Results for crystals that contain germanium: density and volume per atom

The following table holds density and volume per atom of 9 crystals that contain germanium, as computed with r2SCAN in the unnamed plane-wave code. The mean atomic mass follows from the formula of each crystal and is no output of the calculations.

```
crystal	structure	density (g/cm³)	volume per atom (Å³)	mean atomic mass (u)
W4SiGe7	Imm2	11.85	14.854	106.0
Ni3RuSiGe3	Pm	8.14	13.338	65.4
Ni8Si7Ge	Pm	6.35	12.070	46.2
LiGa2Ge	Heusler	5.15	17.644	54.8
Ti4Si3Ge	P2/m	4.88	14.831	43.5
Si8Ge3Sn	Cm	3.56	21.788	46.8
GeSnO4	P-6m2	2.89	24.446	42.6
Si5Ge	P3m1	2.87	20.538	35.5
Si3GeO8	C2	2.75	14.326	23.7
```

The mean atomic mass and the density tend to rise together here: a higher mean atomic mass usually comes with a higher density. Compare LiGa2Ge with Ni8Si7Ge: the mean atomic mass of LiGa2Ge is higher (54.8 u against 46.2 u), and still its density is lower, at 5.15 g/cm³ against 6.35 g/cm³. LiGa2Ge is the less dense of the two although its atoms are heavier. They take up more room, 17.644 Å³ per atom against 12.070 Å³ for Ni8Si7Ge, and since density is the mean atomic mass over the volume per atom, that accounts for it. Among these crystals, W4SiGe7 shows the highest density (11.85 g/cm³), while Si3GeO8 shows the lowest (2.75 g/cm³).